Computed work function and density of states near the Fermi level for films with (100) faces

Calculations with PBEsol in GPAW were carried out for 10 films with (100) faces. The resulting work function and density of states near the Fermi level are summarized in the table.

| crystal | crystal structure | film | work function (eV) | DOS within 0.2 eV of the Fermi level (states/eV per atom) |
|---|---|---|---|---|
| Be3Ni(100) | I4/mmm | 9.4 Å | 4.75 | 0.296 |
| TiVO4(100) | I-4m2 | 7.5 Å | 4.66 | 0.400 |
| TaWO4(100) | – | 10 Å, O at the surface | 4.31 | 0.459 |
| AlNi3Si2(100) | – | 8 Å, Al at the surface | 4.18 | 0.545 |
| Sn(100) | I4_1/amd | 14.6 Å | 4.19 | 0.576 |
| TiRuO4(100) | Cmmm | 6.5 Å | 5.77 | 0.689 |
| TiPt(100) | Pmma | 11.4 Å | 4.13 | 1.004 |
| Fe2CoNi(100) | I-4m2 | 6.9 Å | 4.62 | 1.092 |
| Rh2Sn(100) | Pnma | 5.5 Å | 4.35 | 1.286 |
| IrRu3(100) | Imm2 | 8.1 Å | 4.65 | 1.500 |

The density of states near the Fermi level is highest for IrRu3(100) (1.500 states/eV per atom) and lowest for Be3Ni(100) (0.296 states/eV per atom). A clear correlation between density of states near the Fermi level and work function is not found in the present data. When the table is divided into the 3 crystals that contain oxygen and the others, mean densities of states near the Fermi level of 0.516 states/eV per atom and 0.900 states/eV per atom are found, respectively.